For 13 crystals of four elements, the mean nearest-neighbour distance, band gap and formation energy were calculated with r2SCAN, using VASP 6.6.1, and the results are collected in the table.

```
crystal             mean nearest-neighbour distance (Å)  band gap (eV)  formation energy (eV/atom)
Sc3In2As3N8 (Pm)                                 1.9742            0.8                       -0.47
Co2NiRu2Si10 (R3m)                               2.3297            0.0                       -0.36
NaLaTi2O6 (Fm-3m)                                2.0980            2.2                       -3.34
TlCuSeS (P-4)                                    2.4069            0.0                       -0.31
CuPtTeS (I-4m2)                                  2.4987            0.0                       -0.05
ZnSn2Pb3Te6 (P4mm)                               3.0180            0.0                       -0.34
HfPbSO2 (P4/mmm)                                 2.3216            1.8                       -2.26
Ge3Sn2Pb2C (R3m)                                 2.5150            0.0                        0.49
Hf2SiGeTe8 (Pmmm)                                2.7913            0.0                       -0.26
Zn2SnTe2Se (P-3m1)                               2.8537            0.0                       -0.29
ZnAg2SiS4 (Pc)                                   2.2553            2.2                       -0.62
NaLiH2S2 (Pm)                                    1.7687            3.9                       -0.84
CuAgPdSb (F-43m)                                 2.7948            0.0                       -0.03
```

As a rule, where the band gap is larger, the formation energy is lower. The band gap of ZnAg2SiS4 is larger than that of HfPbSO2, 2.2 eV compared with 1.8 eV, and still its formation energy is higher: -0.62 eV/atom for ZnAg2SiS4, -2.26 eV/atom for HfPbSO2. No crystal here exceeds Ge3Sn2Pb2C in formation energy, which reaches 0.49 eV/atom, and none falls below NaLaTi2O6, which comes to -3.34 eV/atom.